Calculated values: density of states near the Fermi level, mean nearest-neighbour distance and formation energy of crystals of space group I4/mmm

This table covers 8 crystals of space group I4/mmm. Their density of states near the Fermi level, mean nearest-neighbour distance and formation energy were obtained from calculations with PBEsol in VASP. Mean atomic masses in the table follow from the formulas and are not outputs of the calculations.

```
crystal,mean atomic mass (u),DOS within 0.2 eV of the Fermi level (states/eV per atom),mean nearest-neighbour distance (Å),formation energy (eV/atom)
TiAl4Cu,37,0.95,2.6211,-0.007
Y2PdO4,50,0.27,2.1230,-2.687
NdMn2Si2,62,1.55,2.4814,-0.567
Ti2Ta3C5,70,0.30,2.1504,-0.799
CaAg2Ge2,80,0.29,2.6586,-0.346
CsZr2As2,93,0.56,2.9363,-0.705
In3Cu,102,0.42,3.0958,0.175
In3Ag,113,0.41,3.1641,0.048
```

A higher mean atomic mass tends to go with a larger mean nearest-neighbour distance, although not in every case. Ti2Ta3C5 has a higher mean atomic mass than TiAl4Cu (70 u against 37 u), yet its mean nearest-neighbour distance is smaller, at 2.1504 Å against 2.6211 Å. Among the crystals listed, In3Ag has the largest mean nearest-neighbour distance, at 3.1641 Å, and Y2PdO4 the smallest mean nearest-neighbour distance, at 2.1230 Å.